### Distance to the site's neighbours and density of states near the Fermi level for point defects in crystals that contain nitrogen

The calculations covered 8 point defects in crystals that contain nitrogen. They were done in Quantum ESPRESSO 7.5 with PBE. The table records the distance to the site's neighbours and density of states near the Fermi level for each.

| crystal | crystal structure | defect | mean distance to neighbours (Å) | DOS within 0.4 eV of the Fermi level (states/eV per atom) |
|---|---|---|---|---|
| In2AsN | P3m1 | 25% Si | 2.602 | 0.18 |
| Al2PN | R-3m | S-doped, cell of 28 atoms | 2.459 | 0.20 |
| TaMoN2 | P6_3/mmc | 25% O | 2.349 | 0.29 |
| Zr2HfN3 | I4/mmm | P-doped, cell of 30 atoms | 2.451 | 0.33 |
| NbN | NiAs type | 25% P | 2.534 | 0.40 |
| WN | WC type | Ta-doped, cell of 36 atoms | 2.199 | 0.52 |
| Hf4CN | Cmmm | 25% V | 2.055 | 0.57 |
| Cs3Y3N2 | P-62m | C-doped, cell of 24 atoms | 2.316 | 0.93 |

The density of states near the Fermi level was highest for C-doped Cs3Y3N2 (0.93 states/eV per atom) and lowest for In2AsN with 25% Si (0.18 states/eV per atom). A higher density of states near the Fermi level generally went with a smaller distance to the site's neighbours. This was a tendency, not a strict rule. Compare NbN with 25% P with TaMoN2 with 25% O. The density of states near the Fermi level of NbN with 25% P was 0.40 states/eV per atom, that of TaMoN2 with 25% O was 0.29 states/eV per atom. The distance to the site's neighbours came to 2.534 Å and 2.349 Å. So the distance to the site's neighbours of NbN with 25% P was larger, against the tendency.